### Crystals of space group P3m1: effective hole mass and minimum direct gap

This table contains 11 crystals of space group P3m1 with their effective hole mass and minimum direct gap, calculated with GLLB-SC in GPAW. The calculations use structures previously relaxed with PBE. Unlike the other columns, mean atomic mass does not come from the calculations but from the formula.

```
crystal   hole mass (mₑ)  mean atomic mass (u)  minimum direct gap (eV)
Al5GaN6             0.81                  24.1                      5.2
YAl5N6              1.40                  25.7                      4.7
YAl4BN6             0.98                  24.3                      4.3
Al2GaP3             0.32                  36.1                      3.2
MgZnSe2             0.42                  61.9                      2.8
MgZn5O6             0.91                  37.3                      2.6
Zn5PbSe6            0.52                  84.0                      2.0
Zn3HgS4             0.53                  65.6                      1.8
Al2GaAs3            0.20                  58.1                      1.7
Ge3TeSeS            0.31                  76.1                      1.0
Al2GaSb3            0.12                  81.5                      0.8
```

A larger minimum direct gap mostly goes with a larger effective hole mass. Al2GaP3 and Zn3HgS4 do not follow this tendency. The minimum direct gap of Al2GaP3 is larger (3.2 eV vs. 1.8 eV), yet its effective hole mass is smaller than that of Zn3HgS4 (0.32 mₑ vs. 0.53 mₑ). Of all entries, YAl5N6 has the largest effective hole mass, at 1.40 mₑ, and Al2GaSb3 the smallest, at 0.12 mₑ.